Listed below are the effective hole mass and effective electron mass of 6 crystals that contain zinc. The values were calculated with Quantum ESPRESSO at the BLYP level. The crystal structures had been relaxed beforehand with PBEsol. The mean atomic mass is not a calculated result but follows directly from the chemical formula.

```
crystal,structure,hole mass (mₑ),mean atomic mass (u),electron mass (mₑ)
LiZnPS4,I-4,0.968,33,1.29
LiZnPTe4,I-4,0.499,88,0.70
LiZnPSe4,I-4,0.745,60,1.05
ZnS,P6_3mc,0.408,49,0.18
ZnCdTe2,P-4m2,0.164,108,0.07
MgZnCd2Te4,Pmm2,0.224,103,0.10
```

- The effective electron masses range from 0.07 mₑ for ZnCdTe2 to 1.29 mₑ for LiZnPS4.
- The order of the crystals with respect to effective hole mass is reproduced exactly by their order with respect to effective electron mass.
- The effective electron mass decreases monotonically in the series LiZnPS4 1.29 mₑ, LiZnPSe4 1.05 mₑ, LiZnPTe4 0.70 mₑ, which differs only in one element taken from successive periods of the same group.
- For the 3 crystals that contain phosphorus, the effective electron mass averages 1.01 mₑ, against 0.12 mₑ for all other entries.